Here the distance to the site's neighbours and change in volume per atom of 14 point defects in crystals that contain antimony are shown. Each value was calculated in VASP 6.6.1, with PBE as the method.

| crystal | crystal structure | defect | mean distance to neighbours (Å) | change in volume (%) |
|---|---|---|---|---|
| LaSbTe | P4/nmm | Bi-doped, cell of 24 atoms | 3.34 | 0.610 |
| AlGaIn3Sb5 | Cm | Si-doped, cell of 30 atoms | 2.67 | −1.036 |
| Mg6BiSbAs2 | Fmm2 | Se-doped, cell of 50 atoms | 2.85 | 0.808 |
| In4SbAsP2 | R3m | 6.25% Sn | 2.72 | 0.816 |
| Al2GaIn2Sb5 | R3m | Pb-doped, cell of 30 atoms | 3.00 | 2.460 |
| Al4SbAs3 | R3m | C-doped, cell of 32 atoms | 2.05 | −4.418 |
| Al3InSb2AsP | Pmm2 | Si-doped, cell of 32 atoms | 2.49 | −0.134 |
| Sn2SbCl | R-3m | O-doped, cell of 28 atoms | 2.94 | 0.254 |
| Si3Sb4 | I-43d | 8.33% Ga | 2.75 | 2.015 |
| Al5SbAs4 | I-4 | Sn-doped, cell of 40 atoms | 2.65 | 0.217 |
| GaIn2SbAs2 | P3m1 | Al-doped, cell of 24 atoms | 2.64 | −0.100 |
| Al3In2SbAs4 | R3m | Si-doped, cell of 30 atoms | 2.47 | −0.687 |
| NiSb3 | Im-3 | 25% Fe | 2.54 | −1.530 |
| Al2In3SbAs4 | R3m | Mg-doped, cell of 30 atoms | 2.66 | 0.316 |

When the crystals are compared in pairs, the one with the larger change in volume per atom usually also has the larger distance to the site's neighbours. The trend does not hold everywhere. Compared with O-doped Sn2SbCl, In4SbAsP2 with 6.25% Sn has a larger change in volume per atom (0.816 % against 0.254 %), but its distance to the site's neighbours is smaller (2.72 Å against 2.94 Å). Another exception is seen when Si3Sb4 with 8.33% Ga is compared with Bi-doped LaSbTe. Although the change in volume per atom of Si3Sb4 with 8.33% Ga is larger (2.015 % versus 0.610 %), the distance to the site's neighbours of Si3Sb4 with 8.33% Ga is smaller, with 2.75 Å against 3.34 Å. For Bi-doped LaSbTe, the distance to the site's neighbours is largest in the table, at 3.34 Å. For C-doped Al4SbAs3, it is smallest, at 2.05 Å. When the mean distance to the site's neighbours is taken separately, 2.57 Å is obtained for the 8 crystals that contain arsenic and 2.87 Å for the others.